## Crystals of space group Pmmm that contain silver: volume per atom and density of states near the Fermi level

For 12 crystals of space group Pmmm that contain silver, the table gives volume per atom and density of states near the Fermi level. Everything in it was computed with r2SCAN in the unnamed plane-wave code.

| crystal | volume per atom (Å³) | DOS within 0.2 eV of the Fermi level (states/eV per atom) |
|---|---|---|
| Nb3AgPtW3 | 16.67 | 0.921 |
| Ag3Pt | 16.66 | 0.309 |
| CuAgPdSn | 16.23 | 0.342 |
| NiCuAgSn | 14.95 | 0.410 |
| Al3Ag | 16.37 | 0.308 |
| CuAgRu2 | 14.15 | 1.145 |
| CoCuAgSn | 14.76 | 0.632 |
| NiAgW2 | 14.70 | 0.959 |
| CuAgAuSn | 17.36 | 0.287 |
| AgPtW3Mo3 | 15.63 | 0.622 |
| ZnAgPt2 | 15.22 | 0.315 |
| In2CuAg | 18.81 | 0.293 |

The volume per atom and the density of states near the Fermi level tend to move in opposite directions here. Where the volume per atom is larger, the density of states near the Fermi level is usually lower. Nb3AgPtW3 and ZnAgPt2 go against it. The volume per atom of Nb3AgPtW3 is larger than that of ZnAgPt2 (16.67 Å³ and 15.22 Å³), but the density of states near the Fermi level of Nb3AgPtW3 is higher: 0.921 states/eV per atom compared with 0.315 states/eV per atom. A similar volume per atom doesn't mean a similar density of states near the Fermi level here. Nb3AgPtW3 and Ag3Pt have 16.67 Å³ and 16.66 Å³, but 0.921 states/eV per atom and 0.309 states/eV per atom.